I calculated the maximum zone-centre phonon frequency without LO shift, density, minimum optical phonon frequency and volume per atom of 11 crystals of space group Cmmm with PET-OMAD-S. The program used was UPET. The results are collected in the table.

| crystal | max. phonon at Γ, no LO shift (cm⁻¹) | density (g/cm³) | min. optical phonon at Γ (cm⁻¹) | volume per atom (Å³) |
|---|---|---|---|---|
| Ta3WSe8 | 293.0 | 8.514 | −79.95 | 22.1 |
| AlWSe4 | 362.7 | 6.667 | −30.20 | 21.9 |
| TaNbW2Se8 | 314.8 | 8.083 | 15.40 | 21.8 |
| Ta2NbW3 | 208.7 | 16.855 | 50.19 | 16.5 |
| Ta4Si3Ge | 390.9 | 11.666 | −93.79 | 15.7 |
| W2SeO9 | 936.8 | 5.841 | −289.51 | 14.0 |
| Cr2MoO9 | 828.2 | 3.583 | −525.78 | 13.3 |
| Hf4C3O | 666.0 | 13.188 | 125.26 | 12.1 |
| ZrHfTi2N4 | 657.3 | 8.294 | 116.05 | 10.5 |
| RuGeO4 | 735.0 | 6.567 | 48.76 | 10.0 |
| AlWO4 | 867.0 | 7.659 | 193.71 | 9.9 |

Crystals with a larger volume per atom tend to have a lower maximum zone-centre phonon frequency without LO shift. This is a general trend and not a strict rule. The trend does not hold for W2SeO9 and ZrHfTi2N4. W2SeO9 has a volume per atom of 14.0 Å³, while ZrHfTi2N4 has 10.5 Å³. However, W2SeO9 has a maximum zone-centre phonon frequency without LO shift of 936.8 cm⁻¹, which is higher than the 657.3 cm⁻¹ of ZrHfTi2N4. The largest volume per atom in the table belongs to Ta3WSe8 (22.1 Å³). The smallest volume per atom belongs to AlWO4 (9.9 Å³). I split the table into two groups. The 4 crystals that contain selenium have a mean volume per atom of 19.9 Å³. For the rest, the mean is 12.6 Å³. A negative entry in this table should be read as an imaginary frequency. If a structure has an imaginary frequency, it is not stable in this form.